## Magnesium-doped crystals: calculated distance to the site's neighbours and change in volume per atom

Listed below are 7 magnesium-doped crystals, each with its distance to the site's neighbours and change in volume per atom as calculated with PET-MAD-S 1.6+D3(BJ) in UPET.

```json
[
  {"crystal": "Al4C3", "crystal structure": "R-3m", "defect": "Mg-doped, cell of 28 atoms", "mean distance to neighbours (Å)": 2.2241, "change in volume (%)": 1.39},
  {"crystal": "GaIn3N4", "crystal structure": "P-43m", "defect": "Mg-doped, cell of 32 atoms", "mean distance to neighbours (Å)": 2.0848, "change in volume (%)": 1.11},
  {"crystal": "ZnTe", "crystal structure": "wurtzite", "defect": "Mg-doped, cell of 36 atoms", "mean distance to neighbours (Å)": 2.7345, "change in volume (%)": 0.94},
  {"crystal": "Zn5HgSe3S3", "crystal structure": "P3m1", "defect": "Mg-doped, cell of 36 atoms", "mean distance to neighbours (Å)": 2.5131, "change in volume (%)": 0.82},
  {"crystal": "Al2CdSe4", "crystal structure": "I-4", "defect": "Mg-doped, cell of 35 atoms", "mean distance to neighbours (Å)": 2.5425, "change in volume (%)": 0.53},
  {"crystal": "Na2LiSbO4", "crystal structure": "P-6m2", "defect": "Mg-doped, −1% biaxial strain in the (0001) plane, cell of 32 atoms", "mean distance to neighbours (Å)": 1.9920, "change in volume (%)": 0.47},
  {"crystal": "AlInAsP", "crystal structure": "R3m", "defect": "Mg-doped, −1.5% biaxial strain in the (0001) plane, cell of 28 atoms", "mean distance to neighbours (Å)": 2.4969, "change in volume (%)": -0.09}
]
```

In this table the distance to the site's neighbours and the change in volume per atom show no clear relation. Despite almost equal distances to the site's neighbours, 2.5131 Å for Mg-doped Zn5HgSe3S3 and 2.4969 Å for Mg-doped AlInAsP, the two differ clearly in change in volume per atom: 0.82 % against -0.09 %.